We calculate the lattice thermal conductivity at 300 K and volume per atom of 6 crystals that contain tellurium with PET-OMat-S, using UPET 0.3.1, and collect the values in the table below.

| crystal | structure | lattice thermal conductivity at 300 K (W/(m K)) | volume per atom (Å³) |
|---|---|---|---|
| HgCdTe2 | P-4m2 | 1.58 | 36.702 |
| MgCdHgTe3 | P3m1 | 1.98 | 35.902 |
| MgTe | wurtzite | 11.77 | 34.522 |
| MgCd3Te2Se2 | P3m1 | 4.05 | 32.466 |
| Cd4TeSe3 | P-43m | 5.37 | 31.456 |
| Li2Te | antifluorite | 6.95 | 23.005 |

Crystals with a larger volume per atom mostly have a lower lattice thermal conductivity at 300 K. MgTe departs from this tendency: its volume per atom is larger than that of Cd4TeSe3 (34.522 Å³ against 31.456 Å³), yet its lattice thermal conductivity at 300 K is higher (11.77 W/(m K) against 5.37 W/(m K)). Of all entries, HgCdTe2 reaches the largest volume per atom (36.702 Å³), while Li2Te shows the smallest (23.005 Å³).